### Data: lattice parameter a and density of crystals of space group Pmm2 that contain nitrogen

Calculated lattice parameter a and density of 12 crystals of space group Pmm2 that contain nitrogen are given below. Method: PBE. Program: CP2K. Mean atomic masses are taken from the formulas, not from the calculations.

```
crystal    a (Å)  mean atomic mass (u)  density (g/cm³)
AlGaAsN     3.52                    46              4.6
Y2ScAsN4    3.92                    44              4.7
In6As4PN    4.22                    86              5.4
YSc2InN4    3.31                    44              5.7
Sc2GaInN4   3.21                    41              5.9
YScGaInN4   3.26                    47              6.3
TaNbV2N4    2.88                    54              9.1
HfTiNb2N4   3.01                    59              9.1
TaNb3N4     2.92                    64              9.7
NbWCN       2.94                    76             11.6
TaNbWMoN4   2.88                    76             11.9
HfTiTa2N4   3.00                    81             12.6
```

Crystals with a higher density mostly have a smaller lattice parameter a. Compare HfTiTa2N4 and TaNbV2N4: density 12.6 g/cm³ against 9.1 g/cm³, lattice parameter a 3.00 Å against 2.88 Å. Here the higher density comes with a lattice parameter a that is larger.

Densities from PBE are usually slightly low, because its volumes are slightly larger than measured.